Below are the density and volume per atom of 9 crystals of two elements. These were computed, not measured. We used PBE as run in VASP 6.6.1. The mean atomic mass was not a result of the calculations. It followed from the formula.

\begin{tabular}{lrrrr}
\hline
crystal & structure & mean atomic mass (u) & density (g/cm³) & volume per atom (Å³) \\
\hline
Bi3Br2 & P-6m2 & 157.3 & 4.01 & 65.08 \\
OsGe7 & Fm-3m & 87.3 & 4.92 & 29.47 \\
YZn & rock salt & 77.1 & 4.92 & 26.01 \\
Si2Ge & I4\_1/amd & 42.9 & 3.33 & 21.39 \\
LiAu6 & Fm-3m & 169.8 & 15.21 & 18.54 \\
ZnCu & Cmcm & 64.5 & 8.06 & 13.28 \\
MgF & Cmcm & 21.7 & 2.71 & 13.27 \\
MgB & P4/mmm & 17.6 & 2.41 & 12.08 \\
NiH & rock salt & 29.9 & 7.68 & 6.45 \\
\hline
\end{tabular}

- A larger volume per atom generally went with a higher mean atomic mass. This was a tendency, not a strict rule.
- The tendency failed for OsGe7 and LiAu6. OsGe7 had a larger volume per atom (29.47 Å³ against 18.54 Å³). But its mean atomic mass of 87.3 u was lower than the 169.8 u of LiAu6.
- The volume per atom ranged from 6.45 Å³ for NiH to 65.08 Å³ for Bi3Br2.